The table lists the elastic constant C12, transverse speed of sound, density and estimated Vickers hardness of 8 crystals that contain nitrogen. All values were calculated with PET-OMAD-S in UPET.

```
crystal      structure  C12 (GPa)  transverse speed of sound (km/s)  density (g/cm³)  estimated Vickers hardness (GPa)
In3AsPN           P3m1       49.6                               2.2             5.65                              4.16
In2PN             P3m1       57.6                               2.5             5.65                              5.37
Ga4In3As5N2        R3m       61.6                               1.9             5.71                              3.15
Al2GaIn3N6        P3m1      103.8                               3.4             5.83                             10.19
Ga3AsN2          I-4m2      103.8                               3.0             5.94                              7.81
AlGaIn4N6         P3m1      104.0                               3.1             6.34                              8.96
AlIn4N5            R3m       99.4                               2.9             6.38                              8.31
Ga3InN4          P-43m      131.3                               3.6             6.39                             12.47
```

In this table, density and elastic constant C12 mostly rise together. A few crystals may depart from this. An example against the trend is AlIn4N5. Its density of 6.38 g/cm³ exceeds the 5.83 g/cm³ of Al2GaIn3N6. Its elastic constant C12 of 99.4 GPa is nonetheless lower than that of Al2GaIn3N6, which is 103.8 GPa. The mean density is 5.77 g/cm³ for the 3 crystals that contain arsenic. It is 6.12 g/cm³ for all other crystals listed.